The table below lists maximum atomic spin moment, change in volume per atom and distance to the site's neighbours for 9 selenium-doped crystals, all calculated with rVV10 in the unnamed code.

```
crystal  crystal structure                                                              defect  max. spin moment of an atom (μB)  change in volume (%)  mean distance to neighbours (Å)
MnCl2                 R-3m                                          Se-doped, cell of 36 atoms                             4.331                −0.126                             2.51
FeClO                 P2/c                                          Se-doped, cell of 36 atoms                             3.400                −0.082                             2.34
CrCuBr4               P2/m                                          Se-doped, cell of 24 atoms                             2.868                 0.015                             2.42
MoCl3                 C2/m                                          Se-doped, cell of 32 atoms                             1.287                 0.722                             2.41
MgCl2            CdI2 type  Se-doped, +1% biaxial strain in the (0001) plane, cell of 54 atoms                             0.479                −0.058                             2.63
BeCl2                 Ibam                                          Se-doped, cell of 30 atoms                             0.362                 0.777                             2.22
ZrI2Cl2               P2/c                                          Se-doped, cell of 30 atoms                             0.362                −0.250                             2.70
PbI2                  P3m1                                          Se-doped, cell of 36 atoms                             0.299                −1.493                             2.97
Pb3I5Br               P3m1                                          Se-doped, cell of 36 atoms                             0.296                −1.470                             2.96
```

There is a tendency for change in volume per atom and distance to the site's neighbours to move in opposite directions: where the change in volume per atom is larger, the distance to the site's neighbours is usually smaller. Not every crystal follows the trend. For Se-doped CrCuBr4 the change in volume per atom is 0.015 %, larger than the −0.082 % of Se-doped FeClO, and still its distance to the site's neighbours (2.42 Å) is larger than that of Se-doped FeClO (2.34 Å). Of all entries, Se-doped PbI2 shows the largest distance to the site's neighbours, 2.97 Å, and Se-doped BeCl2 the smallest, 2.22 Å.